Effective hole mass, minimum direct gap and volume per atom of crystals of space group R3m

The table below lists the effective hole mass, minimum direct gap and volume per atom of 7 crystals of space group R3m, calculated with PW91 in VASP. The column for the mean atomic mass requires no calculation, as it is given by the formula of each crystal.

| crystal | hole mass (mₑ) | minimum direct gap (eV) | mean atomic mass (u) | volume per atom (Å³) |
|---|---|---|---|---|
| Al2O3 | 0.774 | 4.06 | 20 | 9.285 |
| AlBiO3 | 1.415 | 2.95 | 57 | 11.468 |
| LiBS2 | 0.792 | 1.14 | 20 | 15.343 |
| Al2AsP | 0.279 | 2.12 | 40 | 22.133 |
| Cd2SnPb2Se5 | 0.408 | 0.45 | 115 | 26.904 |
| GeTe | 0.202 | 0.76 | 100 | 28.217 |
| Al3In2Sb5 | 0.071 | 0.34 | 92 | 32.570 |

Of the crystals in the table, Al2O3 has the largest minimum direct gap, 4.06 eV, and Al3In2Sb5 the smallest, 0.34 eV. In most cases, a crystal with a larger volume per atom has a smaller minimum direct gap, though this should be read as a tendency rather than a strict rule. The tendency does not hold for Al2AsP and LiBS2. With a larger volume per atom (22.133 Å³ against 15.343 Å³), Al2AsP still has a larger minimum direct gap (2.12 eV against 1.14 eV). Splitting the table into the 4 crystals that contain aluminium and those that do not, we find mean values of the minimum direct gap of 2.37 eV and 0.78 eV respectively.